### Computed degree of spin polarisation near the Fermi level, minimum optical phonon frequency and maximum zone-centre phonon frequency without LO shift in crystals that contain manganese

The values in this table were calculated, not taken from elsewhere: degree of spin polarisation near the Fermi level, minimum optical phonon frequency and maximum zone-centre phonon frequency without LO shift for 6 crystals that contain manganese, from LDA runs in SIESTA 5.4.2.

```
crystal                degree of spin polarisation (%)  min. optical phonon at Γ (cm⁻¹)  max. phonon at Γ, no LO shift (cm⁻¹)
MnB2 (P6/mmm)                                        4                            397.9                                   928
Mn2GaNiN (P4/mmm)                                    5                             99.6                                   698
MnAlRu2 (Heusler)                                   45                            230.0                                   357
Mn2FeNi (P4/mmm)                                    15                            215.2                                   303
Mn2FeSb (F-43m)                                     93                            203.3                                   257
MnPtSb (half-Heusler)                               96                            175.2                                   182
```

There was a general tendency for a higher maximum zone-centre phonon frequency without LO shift to go with a lower degree of spin polarisation near the Fermi level. MnAlRu2 and Mn2FeNi did not fit this. The maximum zone-centre phonon frequency without LO shift of MnAlRu2 was higher (357 cm⁻¹ against 303 cm⁻¹), but its degree of spin polarisation near the Fermi level was higher, 45 % against 15 %. The lowest degree of spin polarisation near the Fermi level belonged to MnB2 (4 %) and the highest degree of spin polarisation near the Fermi level to MnPtSb (96 %).